## Calculated elastic constant C33 and basal-plane thermal expansion coefficient at 300 K for crystals of three elements

Here is a table of 12 crystals of three elements with their elastic constant C33 and basal-plane thermal expansion coefficient at 300 K, all calculated with PBEsol in VASP.

| crystal | structure | C33 (GPa) | basal-plane thermal expansion coefficient at 300 K (×10⁻⁶/K) |
|---|---|---|---|
| ZrWC2 | P-6m2 | 621 | 4 |
| ScPO4 | I4_1/amd | 403 | 5 |
| SrHgO2 | R-3m | 193 | 10 |
| GaBAs2 | P-4m2 | 180 | 5 |
| AlGa2As3 | P3m1 | 143 | 5 |
| Cd2SnS3 | P-3m1 | 106 | 16 |
| LiBiSe2 | R-3m | 61 | 22 |
| LiIO3 | P6_3 | 59 | 22 |
| KCdP | P4/nmm | 48 | 21 |
| Sr2CaBi2 | P-3m1 | 43 | 14 |
| BaLiBi | P6_3/mmc | 39 | 24 |
| K4CdBi2 | R-3m | 28 | 36 |

On the whole, the elastic constant C33 goes down as the basal-plane thermal expansion coefficient at 300 K goes up: where the basal-plane thermal expansion coefficient at 300 K is larger, the elastic constant C33 is usually lower. LiBiSe2 and Sr2CaBi2 are a case where the trend breaks. Although LiBiSe2 has the larger basal-plane thermal expansion coefficient at 300 K, at 22 ×10⁻⁶/K versus 14 ×10⁻⁶/K, its elastic constant C33 is higher, at 61 GPa versus 43 GPa. If you take only the 4 crystals that contain bismuth, their mean elastic constant C33 is 43 GPa. For the others it is 219 GPa.